We calculated the ionisation energy, electron affinity and band gap for 9 films that contain phosphorus and collected the results in the table below. The method was RPBE, and the program was GPAW 26.7.0. The structures used here came from an earlier relaxation with PBE.

| crystal | crystal structure | film | ionisation energy (eV) | electron affinity (eV) | band gap (eV) |
|---|---|---|---|---|---|
| Ga2AsP(110) | Pmc2_1 | 3.4 Å | 5.3 | 3.13 | 2.157 |
| GaCuPCl(11-20) | R3m | 7.7 Å | 5.4 | 3.49 | 1.872 |
| AlIn2AsP2(11-20) | P3m1 | 8.3 Å | 5.1 | 3.64 | 1.486 |
| Al5GaAs4P2(010) | Cm | 18.0 Å | 5.1 | 4.06 | 1.051 |
| Ga2PN(11-20) | P3m1 | 7.1 Å | 5.3 | 4.16 | 1.132 |
| Al3Sb2P(100) | I-4m2 | 10.6 Å | 4.8 | 4.31 | 0.452 |
| Al2Ga2AsP3(010) | Cm | 5.9 Å | 5.6 | 4.41 | 1.154 |
| Al3AsP2(100) | Pmn2_1 | 9.9 Å | 5.5 | 4.52 | 1.007 |
| Ga3AsP2(010) | Imm2 | 5.9 Å | 5.1 | 4.73 | 0.353 |

Looking down the electron affinity column, we found the largest value for Ga3AsP2(010) (4.73 eV) and the smallest for Ga2AsP(110) (3.13 eV). Next we compared the band gap with the electron affinity. Crystals with a larger band gap mostly had a smaller electron affinity, though not in every case. The trend breaks for Al2Ga2AsP3(010) and Al5GaAs4P2(010). Although the band gap of Al2Ga2AsP3(010) is larger (1.154 eV, compared with 1.051 eV for Al5GaAs4P2(010)), the electron affinity of Al2Ga2AsP3(010) is larger (4.41 eV, compared with 4.06 eV).